We calculated densities of states near the Fermi level for 10 crystals of four elements with WC, using GPAW 26.7.0. The table gives the results. The underlying structures come from a prior relaxation with PBEsol. The mean atomic mass column follows directly from each formula and was not calculated.

| crystal | structure | mean atomic mass (u) | DOS within 0.2 eV of the Fermi level (states/eV per atom) |
|---|---|---|---|
| Sr2NbSnO6 | I4/m | 48.29 | 0.19 |
| NaLiFe2As2 | P4mm | 48.58 | 0.56 |
| Ga4SbAsN2 | P3m1 | 62.95 | 0.22 |
| ZrNi2PtSi4 | Pm | 64.50 | 0.37 |
| LuFePO | P4/nmm | 69.45 | 0.42 |
| AlGa3Sb2As2 | P3m1 | 78.69 | 0.03 |
| TaW2CN2 | P3m1 | 98.11 | 0.31 |
| CuAg2Pd3Sn2 | Pmm2 | 104.50 | 0.38 |
| NiPt3Si2Ge2 | Pm | 105.67 | 0.28 |
| PtIr3Si3Ge | Pm | 116.08 | 0.25 |

The density of states near the Fermi level ranges from 0.03 states/eV per atom for AlGa3Sb2As2 to 0.56 states/eV per atom for NaLiFe2As2. The mean atomic mass and the density of states near the Fermi level show no clear relation in this table. The mean atomic mass of Sr2NbSnO6 (48.29 u) is close to that of NaLiFe2As2 (48.58 u), yet their density of states near the Fermi level differs clearly, 0.19 states/eV per atom against 0.56 states/eV per atom.